The following table reports calculated density and band gap for 14 crystals that contain germanium. The calculations were made with PBE+D3(BJ), and the unnamed code was used throughout.

```
crystal      structure  density (g/cm³)  band gap (eV)
Ga4GeTe8          C2/m            5.248           0.00
Cd2Ge2P3Cl3       C2/m            4.530           0.00
Ge3SnC4           P3m1            5.045           0.00
SiGeSe2S2       P2_1/m            4.426           0.00
GeSe2             Ibam            4.532           0.62
SiGePb2N4         P3m1            7.517           0.81
GeSn3S8          I-42m            3.853           0.91
SiGeP2            P3m1            2.967           0.96
GeSnS4          I4_1/a            3.716           0.96
GeS2          P4_2/nmc            3.446           1.05
SiGe3C4           P3m1            3.809           1.26
GeS2              Ibam            2.978           1.69
SiGeS4            Pbcm            2.574           1.93
GeF4            I4/mmm            3.721           3.85
```

In general, a larger band gap is accompanied by a lower density, though the relation is not strict. Compare GeF4 and SiGeP2: the band gap is larger for GeF4 (3.85 eV against 0.96 eV), whereas the density of GeF4 is higher (3.721 g/cm³ against 2.967 g/cm³). This does not follow the tendency.

Of the crystals in the table, SiGePb2N4 has the highest density, at 7.517 g/cm³, and SiGeS4 the lowest, at 2.574 g/cm³. The 6 crystals that contain sulfur have a mean density of 3.499 g/cm³, while the remaining crystals have a mean of 4.671 g/cm³.